Calculated band gaps of crystals that contain silicon

For this exercise, 7 crystals that contain silicon were calculated with MS2 in VASP 6.6.1, and the table gives their band gaps. The crystal structures used here had been relaxed beforehand with r2SCAN. The mean atomic mass is not a result of the calculations. It follows directly from the chemical formula.

| crystal | mean atomic mass (u) | band gap (eV) |
|---|---|---|
| Cu4SiGeS6 (P1) | 45.60 | 0.747 |
| Si7Ge (R3m) | 33.65 | 0.972 |
| Si3Sn2Pb3 (P3m1) | 117.91 | 0.000 |
| TiSiN2O (P2_1) | 23.99 | 2.777 |
| ZrHfTa2Si4 (Pmm2) | 92.99 | 0.000 |
| SiO2 (P3_221) | 20.03 | 6.330 |
| ZrSiO4 (P2_12_12) | 30.55 | 3.406 |

- If we separate the 3 crystals that contain oxygen from the rest, the mean band gap is 4.171 eV for the first group and 0.430 eV for the second.
- Crystals with a larger band gap mostly have a lower mean atomic mass.
- Check ZrSiO4 and TiSiN2O for yourself. ZrSiO4 has the larger band gap (3.406 eV, against 2.777 eV for TiSiN2O), yet its mean atomic mass (30.55 u) is higher than that of TiSiN2O (23.99 u).